The table below lists the density and volume per atom of 9 crystals of three elements. I calculated all values with PET-OMAD-S in UPET.

\begin{tabular}{lrr}
\hline
crystal & density (g/cm³) & volume per atom (Å³) \\
\hline
SiGeO4 (Pc) & 2.987 & 15.26 \\
RbK3Se2 (P6/mmm) & 2.538 & 39.33 \\
GaInF6 (R-3) & 4.632 & 13.38 \\
Li4SeS (P4/mmm) & 2.363 & 16.25 \\
YAl2Ge2 (P-3m1) & 4.705 & 20.34 \\
BiSbSe3 (R3m) & 7.367 & 25.59 \\
Ge2SiN4 (Imma) & 5.819 & 9.35 \\
Cd2TeS (P4/mmm) & 6.750 & 23.65 \\
Cu3PS4 (Pmn2\_1) & 4.343 & 16.72 \\
\hline
\end{tabular}

In this table I find no clear relation between the density and the volume per atom. To obtain the density, I divide the mean atomic mass in u by the volume per atom in Å³ and multiply by 1.6605, which gives g/cm³. In this table BiSbSe3 has the highest density, 7.367 g/cm³, and Li4SeS the lowest, 2.363 g/cm³.